# Computed density of states near the Fermi level and volume per atom in crystals of two elements

The table below lists the density of states near the Fermi level and volume per atom of 14 crystals of two elements, which I calculated with rMS-RPBEl in VASP 6.6.1.

```
crystal,DOS within 0.2 eV of the Fermi level (states/eV per atom),volume per atom (Å³)
RuO2 (rutile),0.505,10.6
CoSi (CsCl type),0.569,10.7
FeNi3 (Cu3Au type),0.639,10.8
MoSi2 (I4/mmm),0.078,13.4
WSi2 (I4/mmm),0.080,13.5
TiSi2 (I4/mmm),0.706,14.2
PtRu (WC type),1.316,14.3
Cu2Ge (antifluorite),0.374,14.8
Pt2Si (I4/mmm),0.248,15.3
Ti3Mo2 (R-3m),1.234,16.3
In2Cu (I4/mcm),0.367,19.6
PdSe2 (Pnnm),0.474,20.7
GdZn (CsCl type),0.710,23.2
AsTe2 (CdI2 type),0.602,27.4
```

At one end of the range in volume per atom stands AsTe2 with 27.4 Å³, at the other RuO2 with 10.6 Å³. In this set, the density of states near the Fermi level and the volume per atom appear to vary independently of each other. The density of states near the Fermi level hardly separates TiSi2 from GdZn, at 0.706 states/eV per atom and 0.710 states/eV per atom, while the volume per atom does, at 14.2 Å³ and 23.2 Å³.